# Calculated lattice parameter b and longitudinal speed of sound for crystals of space group P1 that contain nitrogen

The table below lists the lattice parameter b and longitudinal speed of sound of 8 crystals of space group P1 that contain nitrogen, which I calculated with MACE-MPA-0 in MACE 0.3.16.

| crystal | b (Å) | longitudinal speed of sound (km/s) |
|---|---|---|
| Si3GeN4O2 | 5.3352 | 8.242 |
| Al3GaIn2N6 | 5.6686 | 7.411 |
| Zn4SiGe3N8 | 5.4678 | 7.407 |
| Y4Sc2AlInN8 | 6.6889 | 7.101 |
| Ta5NbCN2 | 5.3699 | 5.572 |
| Li4GeSn3N4O4 | 5.7569 | 5.102 |
| In6Sb2As2PN | 7.4348 | 3.873 |
| SiGe3Sn4N8 | 6.3530 | 3.553 |

As a rule in this table, a higher longitudinal speed of sound goes together with a smaller lattice parameter b. One pair that does not fit is Al3GaIn2N6 (longitudinal speed of sound 7.411 km/s, lattice parameter b 5.6686 Å) and Ta5NbCN2 (longitudinal speed of sound 5.572 km/s, lattice parameter b 5.3699 Å). The longitudinal speed of sound of Al3GaIn2N6 is higher, and still its lattice parameter b is larger. Y4Sc2AlInN8 and Li4GeSn3N4O4 also go against the trend: Y4Sc2AlInN8 has the higher longitudinal speed of sound (7.101 km/s against 5.102 km/s), yet its lattice parameter b is larger, 6.6889 Å against 5.7569 Å for Li4GeSn3N4O4. Among the entries, 3 crystals contain indium. Their mean lattice parameter b is 6.5974 Å, while the others average 5.6566 Å.